**Density of states near the Fermi level, substitution energy, distance to the site's neighbours and change in volume per atom of indium-doped crystals**

We report the density of states near the Fermi level, substitution energy, distance to the site's neighbours and change in volume per atom of 14 indium-doped crystals, calculated at the PBEsol level with VASP.

| crystal | crystal structure | defect | DOS within 0.4 eV of the Fermi level (states/eV per atom) | substitution energy (eV) | mean distance to neighbours (Å) | change in volume (%) |
|---|---|---|---|---|---|---|
| Ag5Pb2O6 | P-31m | In-doped, cell of 26 atoms | 0.1 | -1.457 | 2.19 | -2.28 |
| TiMoN2 | P-6 | In-doped, cell of 36 atoms | 0.2 | 3.602 | 2.22 | 1.91 |
| CdO | rock salt | In-doped, cell of 32 atoms | 0.0 | -1.220 | 2.23 | 0.46 |
| SiGe2Sn | R3m | In-doped, cell of 28 atoms | 0.1 | 0.344 | 2.58 | -0.35 |
| SrAuSi3 | I4mm | In-doped, cell of 25 atoms | 0.3 | 1.682 | 2.67 | 2.40 |
| Hg2TeS | R3m | In-doped, cell of 28 atoms | 0.1 | -0.511 | 2.70 | 0.76 |
| AlNiCu | I4mm | In-doped, cell of 27 atoms | 0.4 | 1.367 | 2.71 | 2.27 |
| AlMoSi | P3_212 | In-doped, cell of 27 atoms | 0.5 | 1.736 | 2.74 | 1.79 |
| Al5CuW2 | P4/mmm | In-doped, cell of 32 atoms | 0.2 | 1.286 | 2.80 | 1.36 |
| CdSnSb2 | R3m | In-doped, cell of 28 atoms | 0.2 | -0.185 | 2.81 | 0.55 |
| TiAl | P4/mmm | In-doped, cell of 32 atoms | 0.9 | 0.437 | 2.88 | 1.02 |
| Ta3Al5 | P4/mmm | In-doped, cell of 32 atoms | 0.4 | 0.800 | 2.90 | 1.14 |
| MgCu2 | R-3m | In-doped, −1.5% biaxial strain in the (111) plane, cell of 24 atoms | 0.4 | 0.085 | 2.90 | -0.02 |
| NaSn5 | P-42_1m | In-doped, cell of 24 atoms | 0.3 | 0.801 | 3.52 | 0.23 |

- The substitution energy and the change in volume per atom broadly rise together: where the substitution energy is higher, the change in volume per atom is mostly larger.
- Compare In-doped SiGe2Sn and In-doped CdO: the substitution energy is higher for In-doped SiGe2Sn (0.344 eV against -1.220 eV), while the change in volume per atom of In-doped SiGe2Sn is smaller (-0.35 % against 0.46 %).
- The change in volume per atom ranges from -2.28 % for In-doped Ag5Pb2O6 to 2.40 % for In-doped SrAuSi3.
- The 5 crystals that contain aluminium have a mean change in volume per atom of 1.52 %, compared with 0.41 % for the rest.

All defects are treated as neutral, with energies given for exchange of atoms with the pure elements.